Ionisation energy and band gap of films that contain sulfur

This table lists the ionisation energy and band gap of 14 films that contain sulfur. We calculate all values with HSE06 in VASP 6.6.1. The calculations start from structures already relaxed with LDA.

```
crystal               crystal structure                     film  ionisation energy (eV)  band gap (eV)
GeS2(0001)                       P3_221                    9.2 Å                    7.25          2.288
KMo3S3(0001)                     P6_3/m                    8.8 Å                    4.38          0.238
Ga2S3(100)                         Imm2                   12.6 Å                    6.65          3.090
Mg4Se3S(11-20)                      R3m                    6.2 Å                    6.61          3.734
PbS(001)                      rock salt                   11.7 Å                    4.59          1.646
ZnS(11-20)                          R3m                    5.6 Å                    6.81          3.883
Pb5SeS4(100)                     I4/mmm                    8.3 Å                    4.85          1.640
Zn5Se2S3(11-20)                     R3m                    7.6 Å                    6.54          3.582
Cd2TeS(11-20)                      P3m1                    8.6 Å                    6.05          2.474
Cd2Pb3S5(001)                         –  15 Å, Cd at the surface                    4.96          0.162
Hg3TeS2(11-20)                     P3m1                    8.5 Å                    5.67          1.448
Zn5Be15Te2S18(11-20)                  –   9 Å, Te at the surface                    6.59          3.328
CdHgSeS(11-20)                     P3m1                    8.4 Å                    6.23          2.162
Ge5Te4S(010)                         Cm                    6.1 Å                    4.89          0.729
```

The table's largest band gap belongs to ZnS(11-20) (3.883 eV), its smallest to Cd2Pb3S5(001) (0.162 eV). The data show a tendency for the band gap to follow the ionisation energy, so crystals with a higher ionisation energy mostly show a larger band gap.

Compare GeS2(0001) with Zn5Se2S3(11-20): GeS2(0001) has a higher ionisation energy (7.25 eV against 6.54 eV), and still its band gap is smaller (2.288 eV against 3.582 eV). The 3 crystals that contain zinc have a mean band gap of 3.598 eV. The others average 1.783 eV.